Listed in the table are the mean nearest-neighbour distance and density of states near the Fermi level of 16 crystals that contain phosphorus, computed with LDA using the SIESTA 5.4.2 code.

```
crystal    structure  mean nearest-neighbour distance (Å)  DOS within 0.2 eV of the Fermi level (states/eV per atom)
BaAu2AsP        I4mm                               2.6325                                                      0.242
VInP2Br2       P-6m2                               2.5943                                                      0.533
Nb6AlP          Pm-3                               2.5753                                                      1.079
MgAuP          P-62m                               2.5714                                                      0.136
MgCrPCl          R3m                               2.4789                                                      0.423
Zr2PC         P4/mmm                               2.4718                                                      0.320
TiP        rock salt                               2.4483                                                      0.604
WP2             C2/m                               2.3721                                                      0.261
MgCuPCl          R3m                               2.3659                                                      0.265
In4SbPN2          Cm                               2.2882                                                      0.198
InBP2            R3m                               2.1178                                                      0.089
GaB2As2P        P3m1                               2.1125                                                      0.111
Ga4AsPN2        P3m1                               2.0954                                                      0.068
Ga2PN            R3m                               2.0565                                                      0.076
AlGa3P2N2         Cm                               2.0502                                                      0.035
Al2B2PN3          Cm                               1.6113                                                      0.117
```

- The density of states near the Fermi level ranges from 0.035 states/eV per atom for AlGa3P2N2 up to 1.079 states/eV per atom for Nb6AlP.
- A higher density of states near the Fermi level and a larger mean nearest-neighbour distance tend to go together in these crystals, even if not every crystal fits the pattern.
- One exception is worth pointing out: TiP has a higher density of states near the Fermi level than BaAu2AsP (0.604 states/eV per atom against 0.242 states/eV per atom), but its mean nearest-neighbour distance is smaller, 2.4483 Å compared with 2.6325 Å.
- We see a further exception when MgCuPCl is compared with MgAuP. Here MgCuPCl has the higher density of states near the Fermi level, 0.265 states/eV per atom against 0.136 states/eV per atom for MgAuP. Its mean nearest-neighbour distance, however, is smaller: 2.3659 Å for MgCuPCl and 2.5714 Å for MgAuP.
- If we separate out the 4 crystals that contain gallium, their density of states near the Fermi level averages 0.073 states/eV per atom, against 0.356 states/eV per atom for the others.